We calculate minimum direct gap and electron affinity for 9 films that contain oxygen with PBE, running Quantum ESPRESSO, and list the results below.

```
crystal          crystal structure                     film  minimum direct gap (eV)  electron affinity (eV)
Au2O3(010)                    Fdd2                    9.7 Å                      0.2                    6.33
AlGaWO6(100)               P-42_1m                    9.2 Å                      1.4                    6.11
SnO2(0001)                  P3_121                    8.5 Å                      1.8                    5.78
Ga2O3(100)                       –  12 Å, Ga at the surface                      2.0                    5.00
NbInO4(001)                   P2/c                   10.4 Å                      2.6                    4.20
TiO2(001)                     Pnma                   13.6 Å                      2.6                    4.11
MgWO4(001)                    P2/c                    7.5 Å                      3.0                    4.10
Al2GaBiO6(0001)                  –   9 Å, Bi at the surface                      3.4                    1.12
HfTiO4(010)                 P2_1/m                    3.6 Å                      4.0                    4.02
```

The table shows the electron affinity mostly running against the minimum direct gap: larger minimum direct gap, smaller electron affinity. HfTiO4(010) and Al2GaBiO6(0001) do not fit the tendency. With the larger minimum direct gap (4.0 eV against 3.4 eV), HfTiO4(010) still has the larger electron affinity (4.02 eV against 1.12 eV). The electron affinity is largest for Au2O3(010) (6.33 eV) and smallest for Al2GaBiO6(0001) (1.12 eV).